A worked example: transverse speed of sound, minimum direct gap and Young's modulus in crystals of four elements

Each row of the table is one of 8 crystals of four elements, and the columns give the transverse speed of sound, minimum direct gap and Young's modulus. These values were obtained by calculation with LDA in VASP.

\begin{tabular}{lrrrr}
\hline
crystal & structure & transverse speed of sound (km/s) & minimum direct gap (eV) & Young's modulus (GPa) \\
\hline
CsBa2PBr2 & P-6m2 & 1.69 & 1.18 & 34 \\
SiGeSe2S2 & C2 & 2.05 & 1.60 & 40 \\
Zn3CdSe3S & R3m & 2.22 & 1.10 & 71 \\
BaCaCl2F2 & P4mm & 2.50 & 4.76 & 70 \\
GaInCu2O4 & P2/m & 2.77 & 0.81 & 137 \\
Ga3SbAsP & Imm2 & 2.85 & 0.29 & 107 \\
Ga5SbAs2P2 & I-4m2 & 2.98 & 0.48 & 113 \\
Na2TaNbO6 & R3 & 3.55 & 2.72 & 193 \\
\hline
\end{tabular}

As a rough rule, crystals with a higher Young's modulus also tend to have a higher transverse speed of sound. Not every pair follows this rule. Zn3CdSe3S has a higher Young's modulus than BaCaCl2F2 (71 GPa against 70 GPa), yet its transverse speed of sound is lower: 2.22 km/s against 2.50 km/s. For Young's modulus, the table runs from 34 GPa for CsBa2PBr2 up to 193 GPa for Na2TaNbO6.